Point defects in crystals that contain sodium and their calculated maximum shift of a host atom and outward shift of the neighbours

Calculations with MACE-MPA-0 in MACE 0.3.16 supply the maximum shift of a host atom and outward shift of the neighbours of 12 point defects in crystals that contain sodium, and these values make up the table below.

| crystal | crystal structure | defect | max. shift of a host atom (Å) | mean outward shift of neighbours (Å) |
|---|---|---|---|---|
| NaAg3Br2Cl2 | P4mm | Cl vacancy (next to 5 Ag and 1 Na), cell of 31 atoms | 1.391 | -0.551 |
| Na3Bi | Fm-3m | Na vacancy (next to 4 Bi and 4 Na), cell of 31 atoms | 1.040 | -0.499 |
| NaInSO | Pmm2 | In-on-Na antisite, cell of 32 atoms | 0.136 | -0.136 |
| NaIn2 | P6/mmm | Na vacancy, cell of 35 atoms | 0.152 | -0.056 |
| Na2MnCoAs2 | P-4m2 | Co vacancy, cell of 23 atoms | 0.079 | -0.018 |
| NaInO2 | R-3m | O vacancy, cell of 27 atoms | 0.120 | 0.049 |
| NaLiNb2O6 | R3 | Na vacancy, cell of 39 atoms | 0.083 | 0.062 |
| Na3InO2 | Pmmm | O vacancy (next to 2 In and 4 Na), cell of 23 atoms | 0.106 | 0.080 |
| Na3Sb | P6_3/mmc | Sb vacancy, cell of 23 atoms | 0.420 | 0.088 |
| NaS | P-62m | Na vacancy (site 2 of 2), cell of 35 atoms | 0.166 | 0.110 |
| Na2CaOF2 | P4/mmm | Na vacancy, cell of 23 atoms | 0.167 | 0.129 |
| Na2Te | antifluorite | Na-on-Te antisite, cell of 24 atoms | 0.265 | 0.265 |

The outward shift of the neighbours ranges from -0.551 Å for the Cl vacancy in NaAg3Br2Cl2 to 0.265 Å for the Na-on-Te antisite in Na2Te. No consistent connection between the maximum shift of a host atom and the outward shift of the neighbours can be discerned in these data.